This section reports density of states near the Fermi level and defect formation energy of 7 point defects in crystals that contain titanium, computed with r2SCAN in GPAW.

```
crystal     crystal structure                                             defect  DOS within 0.4 eV of the Fermi level (states/eV per atom)  defect formation energy (eV)
TiSiGe                   Fdd2                       Ti vacancy, cell of 35 atoms                                                      0.401                           3.7
TiTaNbC3                 I4mm                Ti-on-Nb antisite, cell of 30 atoms                                                      0.306                          -0.8
ZrHf2TiSi8               C222                Zr-on-Hf antisite, cell of 24 atoms                                                      0.321                          -0.1
TiAl4Cu                  Cmmm  Ti-on-Al antisite (site 5 of 5), cell of 24 atoms                                                      0.461                           0.8
TiMoN                    P3m1                Ti-on-Mo antisite, cell of 27 atoms                                                      0.453                          -1.8
TiCrC2                   R-3m                       Ti vacancy, cell of 27 atoms                                                      0.469                           5.3
Ti3MoSi4                   Pm                Ti-on-Mo antisite, cell of 32 atoms                                                      0.500                          -1.1
```

No clear relation between the density of states near the Fermi level and the defect formation energy is apparent in this table. Of the crystals listed, the Ti-on-Mo antisite in Ti3MoSi4 has the highest density of states near the Fermi level, at 0.500 states/eV per atom, and the Ti-on-Nb antisite in TiTaNbC3 the lowest, at 0.306 states/eV per atom.